# Crystals that contain tungsten: mean nearest-neighbour distance and density

Values of mean nearest-neighbour distance and density for 15 crystals that contain tungsten are given below. They were calculated with Quantum ESPRESSO 7.5 at the PBEsol level. The mean atomic mass is not a calculated result. It follows from the formula.

| crystal | mean atomic mass (u) | mean nearest-neighbour distance (Å) | density (g/cm³) |
|---|---|---|---|
| ZrWMo (Imma) | 124 | 2.82 | 11.4 |
| TiNb5W2C4 (Pm) | 77 | 2.14 | 9.7 |
| TaWN2 (P-6) | 98 | 2.05 | 14.8 |
| TiWO4 (Pnc2) | 49 | 1.94 | 7.7 |
| Ti3Cu5IrW (Amm2) | 84 | 2.56 | 10.4 |
| WMo3N4 (Fmm2) | 66 | 2.15 | 11.0 |
| ZnWO3 (R-3c) | 59 | 2.00 | 9.4 |
| ZrVW2N2 (Amm2) | 90 | 2.02 | 11.9 |
| W3Mo5 (Cmm2) | 129 | 2.72 | 13.8 |
| AlInCu2W4O16 (C2) | 53 | 1.89 | 8.0 |
| TiNiRuW (F-43m) | 98 | 2.62 | 11.8 |
| VWSi2C4 (P3m1) | 42 | 1.90 | 6.4 |
| NbWS4 (Cmmm) | 67 | 2.38 | 6.0 |
| VWGe4 (Pmc2_1) | 88 | 2.56 | 9.6 |
| Ti4WC5 (R-3m) | 44 | 2.14 | 7.3 |

The largest mean nearest-neighbour distance is found for ZrWMo, with 2.82 Å. The smallest is found for AlInCu2W4O16, with 1.89 Å. Crystals with a higher mean atomic mass mostly have a larger mean nearest-neighbour distance as well. The tendency does not hold for TaWN2 and NbWS4. Here TaWN2 has the higher mean atomic mass, 98 u against 67 u, but a smaller mean nearest-neighbour distance, 2.05 Å against 2.38 Å.